Crystals of four elements: formation energy, elastic constant C44 and elastic constant C12

For 8 crystals of four elements we calculated the formation energy, elastic constant C44 and elastic constant C12 with PET-OMat-S in UPET, and the table collects those values.

\begin{tabular}{lrrrr}
\hline
crystal & structure & formation energy (eV/atom) & C44 (GPa) & C12 (GPa) \\
\hline
TiTa2AlCo8 & P3m1 & -0.2722 & 58 & 143.83 \\
CrFeCu4Ge2 & R-3m & 0.1941 & 7 & 105.78 \\
MnCr3GaIn & P4mm & 0.1057 & 93 & 94.21 \\
MnFe5CoNi & P4/mmm & 0.0462 & 111 & 59.45 \\
Al2GaSb2N & P3m1 & 0.0824 & 19 & 99.88 \\
Ga2CdSiAs4 & I-42m & -0.2130 & 42 & 42.72 \\
Al3CoAgPt & P4mm & -0.5259 & 60 & 134.78 \\
GaTlAsP & P3m1 & -0.0268 & 23 & 37.69 \\
\hline
\end{tabular}

Among these crystals, TiTa2AlCo8 has the highest elastic constant C12, 143.83 GPa, while GaTlAsP has the lowest, 37.69 GPa. So here the formation energy doesn't follow the elastic constant C12 in any obvious way.